**Computed values of elastic constant C44, mean nearest-neighbour distance, shear modulus and bulk modulus for crystals that contain oxygen**

For 9 crystals that contain oxygen, the elastic constant C44, mean nearest-neighbour distance, shear modulus and bulk modulus were calculated with SevenNet-l3i5+D3(BJ), using SevenNet. The results are given in the table below.

| crystal | structure | C44 (GPa) | mean nearest-neighbour distance (Å) | shear modulus (GPa) | bulk modulus (GPa) |
|---|---|---|---|---|---|
| ScAl3O6 | R3 | 114.9 | 1.8892 | 117 | 219 |
| Zr3Hf2O10 | R-3m | 136.2 | 2.1933 | 97 | 243 |
| ZrHfSiGeO8 | I-4 | 75.0 | 1.7942 | 89 | 231 |
| AlInO3 | R3m | 98.8 | 1.9464 | 82 | 185 |
| KLiNbSbO6 | R3 | 75.3 | 2.0604 | 76 | 124 |
| ScInO3 | R-3 | 68.8 | 2.0845 | 67 | 166 |
| ZrHfPb2O6 | R3m | 47.1 | 2.1255 | 57 | 129 |
| Zn4SiSnO8 | I-4 | 42.7 | 1.8468 | 30 | 109 |
| TiSiO4 | F-43m | 31.4 | 1.6596 | 24 | 107 |

Of all crystals listed, Zr3Hf2O10 has the highest elastic constant C44 (136.2 GPa), while TiSiO4 has the lowest (31.4 GPa). As a general tendency, the shear modulus is higher where the elastic constant C44 is higher.

The tendency does not hold for every pair. For Zr3Hf2O10, the elastic constant C44 is higher than for ScAl3O6 (136.2 GPa and 114.9 GPa), but the shear modulus is lower (97 GPa and 117 GPa). For the 3 crystals that contain silicon, the elastic constant C44 averages 49.7 GPa. The other crystals average 90.2 GPa.